## Volume per atom and bulk modulus in a set of crystals that contain zirconium

This table gathers calculated volume per atom and bulk modulus for 16 crystals that contain zirconium. The calculations were done in SevenNet with SevenNet-0.

```
crystal             structure  volume per atom (Å³)  bulk modulus (GPa)
BaSrZrNbO6               P4mm                14.582               149.9
ZrSiGeSnO8               Pmmm                11.005               206.8
SrZrC4                   C2/m                14.265                98.4
ZrCo2             cubic Laves                13.846               166.8
ZrHfMo4N6               P-3m1                10.760               367.2
ZrWN2                   P-3m1                10.953               373.4
Zr4AlPb                 P-6m2                22.166                91.5
Sr2ZrNbO6              P4/mmm                14.259               157.0
SrZrO3       cubic perovskite                14.793               158.2
ZrHfTiMoSi8                P2                15.070               147.1
ZrGe2SnO8                P2/m                11.308               196.2
Zr3Cu4Pb2               P-62m                18.529                92.5
K2ZrZnSe4               F-43m                43.699                68.8
ErZrHf2                  Pmm2                24.301                84.8
ZrTi2NbO8                 P-1                11.788               196.2
ZrHfSi4                  P2/c                16.352               130.1
```

The highest bulk modulus belongs to ZrWN2 (373.4 GPa). The lowest bulk modulus belongs to K2ZrZnSe4 (68.8 GPa). As a rule of thumb for this table, the bulk modulus is lower in crystals whose volume per atom is larger. The tendency does not hold everywhere. Compare SrZrO3 and SrZrC4: the volume per atom is 14.793 Å³ for SrZrO3 and 14.265 Å³ for SrZrC4, while the bulk modulus is 158.2 GPa for SrZrO3 and 98.4 GPa for SrZrC4, so the bulk modulus of SrZrO3 is higher. Compare ZrSiGeSnO8 and ZrWN2. Their volumes per atom are close, at 11.005 Å³ and 10.953 Å³, while the bulk modulus is 206.8 GPa for ZrSiGeSnO8 and 373.4 GPa for ZrWN2.